### Crystals that contain lead: calculated density, mean nearest-neighbour distance and bulk modulus

Using MACE-MPA-0 calculations run in MACE, the density, mean nearest-neighbour distance and bulk modulus were determined for 11 crystals that contain lead. The results are shown below.

```
crystal,structure,density (g/cm³),mean nearest-neighbour distance (Å),bulk modulus (GPa)
HfSi3PbO9,P-6c2,5.143,1.7449,99.0
Pt2PbO3,Cmmm,11.158,2.1347,90.5
RuPbSO2,P4/mmm,7.719,2.2660,99.4
Ti4ZnPbC2,P-6m2,6.853,2.3341,142.5
Ti3Co3Si2Pb,P-62m,7.273,2.3937,132.9
Ca6SnPbO2,Fm-3m,4.252,2.6470,56.9
Mg2PbP2,P-4m2,4.783,2.7304,60.6
MgPbS2,R-3m,5.490,2.7509,59.6
MnPb2S3,C2/m,6.643,2.8165,58.9
CdPb3Te2Se2,P2_1/m,7.658,3.0537,38.1
CdPb3Te4,R-3m,7.689,3.2055,40.1
```

The mean nearest-neighbour distance and the bulk modulus broadly move in opposite directions. Where the mean nearest-neighbour distance is larger, the bulk modulus is usually lower. A counterexample is provided by Ti4ZnPbC2, whose mean nearest-neighbour distance of 2.3341 Å is larger than the 1.7449 Å of HfSi3PbO9, while its bulk modulus of 142.5 GPa is higher than that of HfSi3PbO9, which is 99.0 GPa.

Whether all of these crystals can be made is not something calculations of this kind can show, and some exist only on paper.